# Crystals of space group C2/m, minimum direct gaps

I calculated the minimum direct gaps of 14 crystals of space group C2/m with PBE, using Quantum ESPRESSO, and collected the results in the table below. Note on the mean atomic mass: it is derived from the formula, not from the calculations.

| crystal | minimum direct gap (eV) | mean atomic mass (u) |
|---|---|---|
| ZrO2 | 4.585 | 41 |
| Hf3SnO8 | 2.596 | 65 |
| V2Zn2O7 | 2.496 | 31 |
| ZrHf2TiO8 | 2.490 | 52 |
| Li2AgF3 | 2.221 | 30 |
| Mg4ZnS5 | 2.109 | 32 |
| LiPS3 | 2.100 | 27 |
| GeO2 | 1.599 | 35 |
| Ti3SiO8 | 1.505 | 25 |
| Sc3Al2N5 | 1.448 | 26 |
| Sc5Al2N7 | 1.223 | 27 |
| Sc2GaN3 | 1.107 | 34 |
| GaInS3 | 0.656 | 56 |
| Pb6Te2SeS3 | 0.581 | 139 |

The minimum direct gap is largest for ZrO2, at 4.585 eV, and smallest for Pb6Te2SeS3, at 0.581 eV. The minimum direct gap and the mean atomic mass appear unrelated in this set of crystals. The 6 crystals that contain oxygen have a mean minimum direct gap of 2.545 eV, the others one of 1.431 eV.